## Crystals of two elements, calculated Fermi velocity and density of states near the Fermi level

Calculations with PBEsol in FLEUR gave the Fermi velocity and density of states near the Fermi level shown here. The set covers 16 crystals of two elements. Structures come from an earlier relaxation with PBE. The mean atomic mass is not a calculated result. It follows from the formula.

```
crystal             mean Fermi velocity (×10⁵ m/s)  mean atomic mass (u)  DOS within 0.2 eV of the Fermi level (states/eV per atom)
LiIn (Fd-3m)                                 6.320                    61                                                        0.2
HfRu (CsCl type)                             6.939                   140                                                        0.2
NiB (Cmcm)                                   4.544                    35                                                        0.3
WGe2 (I4/mmm)                                4.589                   110                                                        0.3
ZrRu (CsCl type)                             6.137                    96                                                        0.3
WSi (WC type)                                4.891                   106                                                        0.3
TaGa (Cmmm)                                  5.499                   125                                                        0.4
TaGa2 (P6/mmm)                               4.462                   107                                                        0.5
TaSi (I-4m2)                                 5.859                   105                                                        0.5
AlW (WC type)                                6.200                   105                                                        0.6
Fe2Ni (I4/mmm)                               3.540                    57                                                        0.8
TaMn (Cmmm)                                  3.948                   118                                                        1.0
TiNi (R-3m)                                  2.516                    53                                                        1.2
Fe3Ni (Cu3Au type)                           2.560                    57                                                        1.3
YNb (R-3m)                                   4.354                    91                                                        1.3
YTe (WC type)                                2.686                   108                                                        1.4
```

In most cases, where the Fermi velocity is higher, the density of states near the Fermi level is lower. Compare AlW and NiB. AlW has the higher Fermi velocity, 6.200 ×10⁵ m/s against 4.544 ×10⁵ m/s. Its density of states near the Fermi level, 0.6 states/eV per atom, is still higher than the 0.3 states/eV per atom of NiB.